Elastic constant C11 and elastic constant C33 for crystals that contain tellurium

Below are elastic constant C11 and elastic constant C33 for 11 crystals that contain tellurium. The values were computed with optB88-vdW, using SIESTA.

| crystal | C11 (GPa) | C33 (GPa) |
|---|---|---|
| HfTe2 (CdI2 type) | 86.31 | 40.1 |
| TaTe4 (P4/mcc) | 73.18 | 93.1 |
| ZnBeTeSe (P3m1) | 97.58 | 132.3 |
| MoTe2 (P6_3/mmc) | 124.95 | 31.9 |
| HgTe (P3_121) | 57.40 | 63.2 |
| ZnTe (R3m) | 83.35 | 97.5 |
| WTe2 (P6_3/mmc) | 143.89 | 75.8 |
| Sc4GeTe7 (P-3m1) | 81.29 | 65.4 |
| CdTe (wurtzite) | 52.92 | 64.9 |
| Mg5TeSe2S2 (I-4m2) | 74.36 | 50.6 |
| HgTe (wurtzite) | 57.16 | 72.3 |

The data show no clear dependence of elastic constant C33 on elastic constant C11. For TaTe4 and Mg5TeSe2S2, elastic constant C11 is almost the same (73.18 GPa, 74.36 GPa), while elastic constant C33 is clearly not (93.1 GPa, 50.6 GPa).